# Defect formation energy and density of states near the Fermi level across point defects in crystals that contain carbon

The table below lists the defect formation energy and density of states near the Fermi level of 10 point defects in crystals that contain carbon, all calculated with r2SCAN in GPAW.

```
crystal   crystal structure                                              defect  defect formation energy (eV)  DOS within 0.4 eV of the Fermi level (states/eV per atom)
GaMo2C             P6_3/mmc                        Mo vacancy, cell of 31 atoms                           1.1                                                      0.510
Hf2Mo2C3                R3m          Mo vacancy (6-fold site), cell of 27 atoms                           4.8                                                      0.452
Ta3NbC4               P-6m2                 Ta-on-Nb antisite, cell of 32 atoms                           0.0                                                      0.380
Ta2VC3               I4/mmm                        Ta vacancy, cell of 29 atoms                           4.5                                                      0.353
WSiC2                  P3m1    W-on-Si antisite (site 1 of 2), cell of 32 atoms                           2.3                                                      0.313
Zr2CO                P4/mmm  Zr vacancy (next to 4 C and 2 O), cell of 31 atoms                           4.0                                                      0.312
Ti3CN2               I4/mmm  Ti vacancy (next to 4 C and 2 N), cell of 29 atoms                           5.9                                                      0.290
HfTaC2                 R-3m                        Ta vacancy, cell of 27 atoms                           6.1                                                      0.201
HfTiC2               P4/mmm                 Ti-on-Hf antisite, cell of 32 atoms                           0.1                                                      0.134
SiGe2C                P-4m2                  Si-on-C antisite, cell of 32 atoms                          −1.6                                                      0.044
```

The highest density of states near the Fermi level belongs to the Mo vacancy in GaMo2C (0.510 states/eV per atom), the lowest to the Si-on-C antisite in SiGe2C (0.044 states/eV per atom). Within this table, knowing the defect formation energy doesn't help much in guessing the density of states near the Fermi level. Defect energies are given for neutral defects, with atoms exchanged with the pure elements.